## Young's modulus, Debye temperature and elastic constant C11 calculated for crystals that contain indium

We report here the Young's modulus, Debye temperature and elastic constant C11 of 11 crystals that contain indium, as calculated at the SevenNet-0 level in SevenNet.

```
crystal     structure  Young's modulus (GPa)  elastic Debye temperature (K)  C11 (GPa)
InAg3      Cu3Au type                   33.7                          140.7      93.07
AlInAs2         P-4m2                   60.7                          251.4      89.20
NaInF4           R-3m                   58.2                          312.7     102.49
InN         rock salt                  179.5                          408.2     236.30
Ca3InO          Pm-3m                   75.8                          335.8      82.48
Ba3InO          Pm-3m                   40.6                          174.6      61.74
Mg6InSn        P4/mmm                   19.8                          169.5      51.81
YAlInN3          P3m1                  184.6                          485.1     267.08
InRh        CsCl type                  106.3                          248.4     185.58
Sc3InN4        P4/mmm                  266.8                          642.9     348.35
Cs2ScInF6       Fm-3m                   31.5                          200.3      66.03
```

The highest Young's modulus in the table is that of Sc3InN4 (266.8 GPa), and the lowest is that of Mg6InSn (19.8 GPa). Crystals with a higher Debye temperature generally have a higher Young's modulus as well. The comparison of NaInF4 with InRh runs counter to this trend. Although NaInF4 has the higher Debye temperature of the two (312.7 K against 248.4 K), its Young's modulus is lower (58.2 GPa against 106.3 GPa). The 3 crystals that contain nitrogen have a mean Young's modulus of 210.3 GPa, compared with 53.3 GPa for the remainder.